Each row of the table is one of 12 films with (010) faces, and the columns give the mean nearest-neighbour distance, electron affinity, band gap and surface energy. These numbers were not measured but calculated, with HSE06 in the unnamed code.

```
crystal          crystal structure    film  mean nearest-neighbour distance (Å)  electron affinity (eV)  band gap (eV)  surface energy (J/m²)
CdSiN2(010)                 Pna2_1   6.7 Å                                1.809                     3.6           2.59                    1.8
CdGeN2(010)                 Pna2_1   6.9 Å                                1.895                     4.1           2.15                    1.5
CaO2(010)                     C2/c   7.1 Å                                1.733                     1.2           3.88                    1.3
SrW2O6(010)                   C2/m  17.6 Å                                1.933                     4.1           2.60                    0.9
Li2O(010)                     Pnma   9.3 Å                                1.875                     0.9           3.77                    0.8
YS2(010)                      C2/m   8.5 Å                                2.463                     2.7           2.84                    0.7
Ba3MoO6(010)                  C2/m   6.0 Å                                2.099                     1.5           3.57                    0.5
Mg2CdSe3(010)                   Cc  12.7 Å                                2.553                     3.7           3.08                    0.4
BaMgF4(010)                 Cmc2_1  14.6 Å                                2.079                     0.9           8.54                    0.3
SrN6(010)                     Fddd   5.7 Å                                1.368                     1.3           5.25                    0.3
Ag2GeTeS2(010)                Imm2  11.9 Å                                2.370                     4.4           1.11                    0.2
Ag2SnTe2Se(010)             Cmc2_1  13.4 Å                                2.680                     4.4           1.00                    0.1
```

There is a tendency in the table: where the electron affinity is larger, the band gap is usually smaller. It is a tendency, not a strict law, so some crystals may not follow it. One exception is given by SrN6(010) and Li2O(010), with values of electron affinity of 1.3 eV and 0.9 eV and values of band gap of 5.25 eV and 3.77 eV. Here the crystal with the larger electron affinity, SrN6(010), has the larger band gap.